### Computed density of states near the Fermi level, work function and surface energy of films with (110) faces

For 10 films with (110) faces, the density of states near the Fermi level, work function and surface energy were calculated with PBE in GPAW 26.7.0. The results are given below.

| crystal | crystal structure | film | DOS within 0.2 eV of the Fermi level (states/eV per atom) | work function (eV) | surface energy (J/m²) |
|---|---|---|---|---|---|
| LiGa2Ru(110) | Heusler | 8.6 Å | 0.389 | 4.23 | 0.94 |
| AlCo(110) | CsCl type | 8.1 Å | 0.744 | 4.86 | 2.17 |
| HfWTe8(110) | P422 | 14.0 Å | 0.347 | 3.99 | 0.14 |
| CoCu2(110) | fluorite | 3.9 Å | 1.268 | 4.43 | 1.12 |
| Mn3Zn2Al(110) | P4/mmm | 3.9 Å | 0.898 | 4.27 | 1.66 |
| AgPb(110) | CsCl type | 10.4 Å | 0.519 | 4.02 | 0.41 |
| Ni(110) | fcc | 3.7 Å | 1.769 | 4.44 | 2.27 |
| TiNiWMo(110) | F-43m | 4.4 Å | 1.125 | 4.31 | 2.24 |
| Ni3Se4(110) | C2/m | 10.4 Å | 0.585 | 5.05 | 0.36 |
| CoNiPt2(110) | Pmmm | 4.4 Å | 1.545 | 5.27 | 1.71 |

The surface energy ranges from 0.14 J/m² for HfWTe8(110) to 2.27 J/m² for Ni(110). As a rule, the surface energy rises as the density of states near the Fermi level rises, although individual crystals deviate. Compare CoCu2(110) and AlCo(110): the density of states near the Fermi level is 1.268 states/eV per atom for CoCu2(110) and 0.744 states/eV per atom for AlCo(110), so CoCu2(110) has the higher density of states near the Fermi level. Its surface energy is nevertheless lower, at 1.12 J/m² against 2.17 J/m².